The table lists effective electron mass, mean nearest-neighbour distance, band gap and density for 16 crystals that contain potassium, all computed with PBEsol in VASP 6.6.1.

| crystal | structure | electron mass (mₑ) | mean nearest-neighbour distance (Å) | band gap (eV) | density (g/cm³) |
|---|---|---|---|---|---|
| KZr2BiO6 | P4/mmm | 0.434 | 2.22 | 2.04 | 6.279 |
| KLaZrTiO6 | F-43m | 0.582 | 2.13 | 2.28 | 5.354 |
| K2SnPbO3 | C2 | 0.533 | 2.30 | 1.18 | 5.134 |
| K3Ba2NaSn2O8 | P1 | 0.348 | 2.27 | 1.56 | 4.768 |
| CsKPb2Br6 | P4/mmm | 0.196 | 3.17 | 1.45 | 4.373 |
| K2PtIBr3 | Amm2 | 0.607 | 2.72 | 1.18 | 4.356 |
| CsKMnF4 | I4mm | 0.475 | 2.30 | 1.59 | 3.995 |
| KMgNiIO6 | P312 | 0.750 | 2.04 | 1.22 | 3.813 |
| RbKMg2F6 | P4/mmm | 0.476 | 2.17 | 7.14 | 3.670 |
| K5SnAs3 | P2_1/c | 0.131 | 3.02 | 0.59 | 3.105 |
| K3SbO4 | P-43n | 0.491 | 2.19 | 2.66 | 3.076 |
| Rb3KNa4Te4 | P-43m | 0.255 | 3.39 | 1.93 | 3.043 |
| K3IBr2 | I4/mmm | 0.359 | 3.29 | 3.94 | 2.938 |
| K4CdAs2 | R-3m | 0.228 | 2.98 | 0.64 | 2.647 |
| K5AgS3 | P-62m | 0.308 | 2.85 | 1.14 | 2.301 |
| K3Li5S4 | P-43m | 0.372 | 2.72 | 2.73 | 1.717 |

The largest effective electron mass belongs to KMgNiIO6 (0.750 mₑ) and the smallest to K5SnAs3 (0.131 mₑ). Crystals with a larger effective electron mass mostly have a smaller mean nearest-neighbour distance. Compare K2PtIBr3 and KZr2BiO6: the effective electron mass of K2PtIBr3 is larger (0.607 mₑ against 0.434 mₑ), while its mean nearest-neighbour distance is larger (2.72 Å against 2.22 Å). For the 3 entries that contain iodine, the effective electron mass averages 0.572 mₑ. The remaining ones average 0.371 mₑ.